## Computed density, band gap and mean nearest-neighbour distance of crystals of three elements

Here we list density, band gap and mean nearest-neighbour distance for 11 crystals of three elements. The calculations used HSE06 and were run in VASP. The mean atomic mass is given by the formula of each crystal. It is not a result of the calculations.

```
crystal,structure,density (g/cm³),band gap (eV),mean nearest-neighbour distance (Å),mean atomic mass (u)
HgCdSe2,P4/mmm,8.394,0.000,2.8502,117.74
MgHg3Te4,P-43m,6.745,0.704,2.8175,142.06
Ge3PbTe4,Cm,6.568,0.875,2.8527,116.94
TlAgS2,I-42d,6.070,0.556,2.5499,94.09
CaPbF4,P4/mmm,5.739,5.831,2.4377,53.88
B4AsN3,P-43m,4.355,1.632,1.6843,20.02
InSbF6,R-3,4.140,4.494,2.0360,43.82
Rb3TeF,Pm-3m,3.903,2.973,3.0079,80.60
Mg5ZnO6,P-6m2,3.540,4.376,2.0104,23.57
BeGeP2,I-42d,3.441,1.642,2.2046,35.90
K2MoO4,spinel,3.171,6.271,2.0455,34.02
```

As a rule of thumb, a higher mean atomic mass comes with a larger mean nearest-neighbour distance in this table. Some crystals do not follow it. Compare MgHg3Te4 and Rb3TeF. MgHg3Te4 has the higher mean atomic mass, 142.06 u against 80.60 u. But its mean nearest-neighbour distance is smaller, 2.8175 Å against 3.0079 Å. The largest mean nearest-neighbour distance belongs to Rb3TeF (3.0079 Å). The smallest mean nearest-neighbour distance belongs to B4AsN3 (1.6843 Å).